Here we look at 7 crystals of space group Cmmm that contain nickel. The table shows their formation energy, density and mean nearest-neighbour distance. We calculated these values with MACE-MPA-0, using MACE 0.3.16.

```
crystal	formation energy (eV/atom)	density (g/cm³)	mean nearest-neighbour distance (Å)
CeNi4Si	-0.59	8.1	2.457
Al6Ni5Cu	-0.59	5.9	2.488
CeNi4Ge	-0.49	8.7	2.502
CeNi4Sn	-0.37	8.8	2.545
LaCoNi4	-0.22	8.3	2.513
CeNi4Pb	-0.18	9.9	2.551
MnFeNiPt	-0.10	11.6	2.572
```

Consider CeNi4Si -0.59 eV/atom, CeNi4Ge -0.49 eV/atom, CeNi4Sn -0.37 eV/atom, CeNi4Pb -0.18 eV/atom. From one crystal to the next, one element is replaced by the next heavier one in its group. Each time, the formation energy increases. There is a tendency in the table. Crystals with a larger mean nearest-neighbour distance generally show a higher formation energy. It holds for most crystals, but not necessarily for all. Be careful with this trend. For CeNi4Sn, the mean nearest-neighbour distance is 2.545 Å and the formation energy is -0.37 eV/atom. For LaCoNi4, the mean nearest-neighbour distance is 2.513 Å and the formation energy is -0.22 eV/atom. Here the larger mean nearest-neighbour distance comes with a formation energy that is lower.